### Crystals of four elements, calculated elastic constant C13, volume per atom and elastic constant C33

The following elastic constant C13, volume per atom and elastic constant C33 values were obtained from MACE calculations with MACE-MPA-0. The set comprised 9 crystals of four elements.

| crystal | C13 (GPa) | volume per atom (Å³) | C33 (GPa) |
|---|---|---|---|
| Ta3Nb2VN6 (P3) | 170.66 | 11.08 | 442.0 |
| TaWCN (R3m) | 242.69 | 10.67 | 439.6 |
| TiFeNiPt (P4mm) | 134.22 | 13.69 | 275.8 |
| Cu2SiGeO6 (R3) | 109.09 | 9.71 | 254.7 |
| NbAg2OsO6 (R-3) | 135.73 | 12.15 | 225.3 |
| Ba2La2CuO6 (I4/mmm) | 61.93 | 17.32 | 142.2 |
| Ga2In3As2P3 (R3m) | 36.06 | 25.55 | 117.5 |
| Zn6Cd2Se3S5 (P3m1) | 34.33 | 22.93 | 113.8 |
| BaPd2SbP (P4mm) | 42.50 | 23.60 | 45.6 |

A larger volume per atom mostly went together with a lower elastic constant C33. Against the tendency, Ta3Nb2VN6 shows a larger volume per atom than Cu2SiGeO6 (11.08 Å³ vs. 9.71 Å³), while its elastic constant C33 is higher (442.0 GPa vs. 254.7 GPa). Of all entries, Ga2In3As2P3 had the largest volume per atom (25.55 Å³) and Cu2SiGeO6 the smallest (9.71 Å³).